Results for crystals of four elements: maximum atomic spin moment and volume per atom

Calculated values of maximum atomic spin moment and volume per atom are given below for 6 crystals of four elements. All calculations were performed with PBE+U in VASP 6.6.1.

| crystal | structure | max. spin moment of an atom (μB) | volume per atom (Å³) |
|---|---|---|---|
| V4CrFe3O16 | C2 | 4.3 | 12.6 |
| K3Ti7FeO17 | Cm | 4.3 | 13.2 |
| Na4NiCuF8 | I4/mcm | 1.9 | 13.5 |
| Sr4MnSn3O12 | P4/mmm | 3.5 | 13.4 |
| LiFeOF2 | C2/c | 4.4 | 11.3 |
| Mn2NiP2O8 | P2_1/c | 4.6 | 12.2 |

Crystals with a larger maximum atomic spin moment mostly have a smaller volume per atom. One exception is given by Mn2NiP2O8 and LiFeOF2, with values of maximum atomic spin moment of 4.6 μB and 4.4 μB and values of volume per atom of 12.2 Å³ and 11.3 Å³. Here the crystal with the larger maximum atomic spin moment, Mn2NiP2O8, has the larger volume per atom. The mean maximum atomic spin moment is 4.3 μB for the 3 crystals that contain iron and 3.3 μB for all others.